Work function and surface energy of films with (110) faces

Calculations with PBE in Quantum ESPRESSO provide the work function and surface energy of the 12 films with (110) faces shown in the table below.

| crystal | crystal structure | film | work function (eV) | surface energy (J/m²) |
|---|---|---|---|---|
| LaB6(110) | Pm-3m | 8.8 Å | 4.920 | 2.802 |
| PtW(110) | P4/mmm | 11.6 Å | 4.658 | 2.643 |
| AlW2Si3(110) | P4mm | 6.9 Å | 4.318 | 2.179 |
| VNiSi(110) | half-Heusler | 7.8 Å | 4.676 | 1.922 |
| ZrTiSi2Ge2(110) | F222 | 8.8 Å | 3.984 | 1.766 |
| TiTaC2(110) | P4/mmm | 8.8 Å | 3.832 | 1.523 |
| TiSiGe(110) | F222 | 6.4 Å | 4.588 | 1.510 |
| Hf2TaNbC4(110) | P4/mmm | 9.1 Å | 3.474 | 1.472 |
| CoGe(110) | C2/m | 3.6 Å | 4.563 | 1.401 |
| TiCrN2(110) | P4/mmm | 8.4 Å | 3.371 | 1.133 |
| MgPtSb(110) | half-Heusler | 4.5 Å | 4.196 | 0.814 |
| NaTl(110) | CsCl type | 8.1 Å | 3.155 | 0.331 |

A larger work function is, for the most part, accompanied by a higher surface energy. One departure concerns CoGe(110) and ZrTiSi2Ge2(110). With a work function of 4.563 eV, CoGe(110) exceeds ZrTiSi2Ge2(110) (3.984 eV), while its surface energy, at 1.401 J/m², is lower than that of ZrTiSi2Ge2(110), at 1.766 J/m². The surface energy is highest for LaB6(110), at 2.802 J/m², and lowest for NaTl(110), at 0.331 J/m².